### Calculated density of states near the Fermi level and work function of films that contain ruthenium

CP2K 2026.2 calculations with PBE gave the density of states near the Fermi level and work function of the 19 films that contain ruthenium tabulated below. The structures used here are those relaxed with PBEsol.

```
crystal	crystal structure	film	DOS within 0.2 eV of the Fermi level (states/eV per atom)	work function (eV)
AlRu2Mo(110)	Heusler	6.4 Å	0.68	4.747
Al2CoRu(110)	Heusler	4.1 Å	1.61	4.877
YVRu2(110)	P4/mmm	8.7 Å	0.92	3.671
SrRu2As2(100)	I4/mmm	6.2 Å	0.59	3.974
Ni2CuRu2(001)	C2/m	10.8 Å	1.48	5.057
ScRu(110)	CsCl type	11.2 Å	0.79	4.135
CoRuSi4(110)	C2/m	7.1 Å	0.46	4.815
PtRu2(001)	Immm	16.3 Å	1.26	4.410
Zr3Ru2WSi3(010)	Amm2	5.9 Å	0.94	4.001
Al3NiRu2(100)	Cmmm	6.2 Å	0.73	4.900
NbAl2Ru3(010)	Cmmm	12.7 Å	0.45	4.723
Al3NiRu(110)	I4mm	6.5 Å	0.46	4.789
NiIrRuSi6(100)	Imm2	7.8 Å	0.37	4.893
NiRuSi4(101)	P4/mmm	12.7 Å	0.32	5.129
IrRu3(100)	Imm2	5.4 Å	1.50	4.671
PtRu3(100)	Imm2	5.4 Å	1.54	4.774
Ru2P(010)	Pnma	5.8 Å	1.14	4.993
PtRuRe2Si2(100)	Pmn2_1	3.9 Å	0.77	4.784
Al2NiAgRu(110)	I4mm	6.3 Å	0.53	4.742
```

Of these crystals, NiRuSi4(101) has the largest work function, at 5.129 eV, and YVRu2(110) the smallest work function, at 3.671 eV. No clear link between density of states near the Fermi level and work function appears here. Mean work function: 4.918 eV for the 6 crystals that contain nickel, 4.506 eV for the rest.